Crystals of space group R-3m: volumes per atom

Here you will find calculated values of the volumes per atom for 15 crystals of space group R-3m. The calculations were done with PBEsol in the unnamed code. Please keep in mind that the mean atomic mass follows from the formula alone and did not come out of the calculations.

```
crystal     volume per atom (Å³)  mean atomic mass (u)
Ca3La3CdPb                31.266                 107.1
ZnPbTe2                   27.608                 131.9
ErTlSe2                   27.345                 132.4
InAuTe2                   25.822                 141.7
Ge2TeSe                   23.542                  88.0
LiGdSe2                   22.670                  80.5
MnSe                      18.557                  67.0
Ta2Al3Cu                  14.715                  84.4
Al2Cu3Ag3                 14.149                  71.0
NiW                       13.315                 121.3
Al3Cu4                    13.235                  47.9
CaHfN2                    12.755                  61.6
CoNiSi4                   12.642                  38.3
MgCN2                     10.859                  16.1
Hf4Ti3N7                  10.537                  68.3
```

Of all crystals in the table, Ca3La3CdPb has the largest volume per atom (31.266 Å³) and Hf4Ti3N7 the smallest (10.537 Å³). As a general tendency, the mean atomic mass is higher where the volume per atom is larger.

Not every pair follows the trend. LiGdSe2, whose volume per atom is larger than that of NiW (22.670 Å³ versus 13.315 Å³), has a mean atomic mass of 80.5 u, which is lower than the 121.3 u found for NiW. Among the crystals, 3 contain nitrogen. Their mean volume per atom is 11.384 Å³, compared with 20.405 Å³ for the others.